This table summarizes density and volume per atom of 12 crystals that contain nickel, as computed at the PW91 level with VASP.

| crystal | structure | density (g/cm³) | volume per atom (Å³) |
|---|---|---|---|
| CoNi2Si6 | Immm | 4.838 | 13.151 |
| CoNiPtSi6 | Imm2 | 6.263 | 14.175 |
| NiAs2 | Pa-3 | 7.080 | 16.304 |
| Ni2P | P-62m | 7.292 | 11.262 |
| BeNiCu2 | P4/mmm | 7.566 | 10.689 |
| NiGe | Pnma | 7.882 | 13.834 |
| Ni4N | Pm-3m | 7.949 | 10.394 |
| Ni6As2P | P-6 | 8.006 | 12.282 |
| ZnNiCu2 | P4/mmm | 8.633 | 12.077 |
| NiMo | R-3m | 9.452 | 13.584 |
| Ni2AgRh | P3m1 | 9.995 | 13.629 |
| NiCuHg2 | P4/mmm | 13.263 | 16.383 |

We find the smallest volume per atom for Ni4N, 10.394 Å³, and the largest for NiCuHg2, 16.383 Å³. Within this table, volume per atom gives little indication of density. In terms of atomic quantities, density is the mean atomic mass divided by the volume per atom. Given in u and Å³, this ratio times 1.6605 is the density in g/cm³.